# Band gap and effective hole mass of crystals of space group Cm

What follows are the calculated band gap and effective hole mass of 13 crystals of space group Cm. The method was r2SCAN+rVV10, and the program was the unnamed code.

```
crystal     band gap (eV)  hole mass (mₑ)
In6Se5S             0.860             0.2
In6TeSe3S2          0.974             0.3
AlGaIn4N6           0.728             0.3
Zr3HfSe12           0.590             0.6
Mo4TeS7             0.712             0.9
W3Te5Se             1.028             1.2
WMoTe4              0.985             1.4
W4Te5S3             0.867             1.5
MgSn3O4             1.389             1.7
La3ScO6             3.954             1.9
LaLuTa2S8           0.518             2.0
LaYTa2S8            0.403             2.2
LaScTa2S8           0.765             2.2
```

Of all the crystals here, La3ScO6 has the largest band gap, at 3.954 eV. LaYTa2S8 has the smallest, at 0.403 eV. In this table, the effective hole mass and the band gap show no clear relation.